## Maximum shift of a host atom and defect formation energy for a set of point defects in crystals that contain silicon

The values of maximum shift of a host atom and defect formation energy in this table are calculated, not measured. They come from SevenNet-l3i5 runs in SevenNet 0.13.0 for 10 point defects in crystals that contain silicon.

| crystal | crystal structure | defect | max. shift of a host atom (Å) | defect formation energy (eV) |
|---|---|---|---|---|
| Ti5SiN8 | I-4 | Li interstitial, cell of 29 atoms | 0.24 | 0.1 |
| PtSi | Pnma | Pt vacancy, −2% biaxial strain in the (001) plane, cell of 31 atoms | 0.21 | 1.4 |
| OsSi | P2_13 | Si vacancy, cell of 31 atoms | 0.25 | 1.4 |
| SiGe7 | R3m | Ge vacancy (site 1 of 3), +1.6% biaxial strain in the (111) plane, cell of 31 atoms | 0.37 | 1.7 |
| Si3Ge | C2 | Si vacancy (next to 4 Si), cell of 23 atoms | 0.38 | 2.2 |
| TiTaSi4 | F222 | Ta vacancy, cell of 47 atoms | 0.20 | 3.1 |
| Si2C3 | I-4m2 | He interstitial, cell of 51 atoms | 0.12 | 3.5 |
| LaRu2Si2 | I4/mmm | Si vacancy, cell of 24 atoms | 0.10 | 3.8 |
| SiGeO4 | Cmmm | O vacancy (next to 2 Ge and 1 Si), cell of 23 atoms | 0.18 | 4.2 |
| ZnSiN2 | R3m | Si-on-N antisite (next to 3 Si and 1 Zn), cell of 28 atoms | 0.41 | 4.3 |

The defect formation energy and the maximum shift of a host atom show no clear relation in this table. Of all entries, the Si-on-N antisite in ZnSiN2 shows the largest maximum shift of a host atom (0.41 Å). The smallest maximum shift of a host atom belongs to the Si vacancy in LaRu2Si2 (0.10 Å). The defects are neutral. Their energies are for atoms exchanged with the pure elements.